For 8 crystals that contain platinum, the formation energy, maximum atomic spin moment and volume per atom were obtained from PBEsol calculations in the unnamed code and are collected in the following table.

| crystal | structure | formation energy (eV/atom) | max. spin moment of an atom (μB) | volume per atom (Å³) |
|---|---|---|---|---|
| Fe4Co6NiPt | Fmm2 | 0.0096 | 2.57 | 11.2 |
| MnFeNi5Pt | Pmmm | -0.1255 | 3.24 | 11.4 |
| Ni6PtRu | Pmm2 | 0.0459 | 0.81 | 11.4 |
| Co2Ni2Pt | R3m | 0.0480 | 1.78 | 11.6 |
| CoNi4Pd8Pt3 | R3m | 0.0246 | 2.00 | 13.5 |
| CoNiPt4 | P4/nmm | -0.0835 | 2.01 | 13.6 |
| Mn5Fe3Pt8 | Amm2 | -0.2003 | 3.61 | 14.0 |
| MnFePt6 | Fm-3m | -0.2512 | 3.69 | 14.4 |

A tendency for the formation energy to be lower in crystals whose maximum atomic spin moment is larger can be seen in the table. Contrary to this tendency, Fe4Co6NiPt has a larger maximum atomic spin moment than CoNiPt4 (2.57 μB against 2.01 μB), while its formation energy is higher (0.0096 eV/atom against -0.0835 eV/atom). Among the crystals considered, Co2Ni2Pt has the highest formation energy, at 0.0480 eV/atom, while the lowest formation energy, -0.2512 eV/atom, is obtained for MnFePt6. Averaged over the 3 crystals that contain manganese, the formation energy is -0.1923 eV/atom. For the rest of the table, the average is 0.0089 eV/atom.